The table below lists the minimum direct gap and effective hole mass of 8 crystals of four elements, which I calculated with PBE+D4 in VASP 6.6.1. The structures were not relaxed in these runs, as that had already been done with PBE.

```
crystal      structure  minimum direct gap (eV)  hole mass (mₑ)
Cd4B3SbO10          Cm                      2.7             2.5
Cd8Te6SeS         Pmm2                      0.5             0.2
CaZnCd2O4           Pm                      0.7             0.5
MgCdSeS           P3m1                      1.2             0.4
Na6IBrO2        P4/mmm                      1.9             1.3
GaTlTeS             Pm                      0.4             0.9
Zn2CdHgS4         P3m1                      0.7             0.3
Zn6Al3GaO12         Cm                      1.5             1.2
```

There was a general tendency for a larger minimum direct gap to go with a larger effective hole mass. This did not hold for Zn2CdHgS4 compared with GaTlTeS. With a larger minimum direct gap of 0.7 eV against 0.4 eV, Zn2CdHgS4 still had a smaller effective hole mass, 0.3 mₑ against 0.9 mₑ.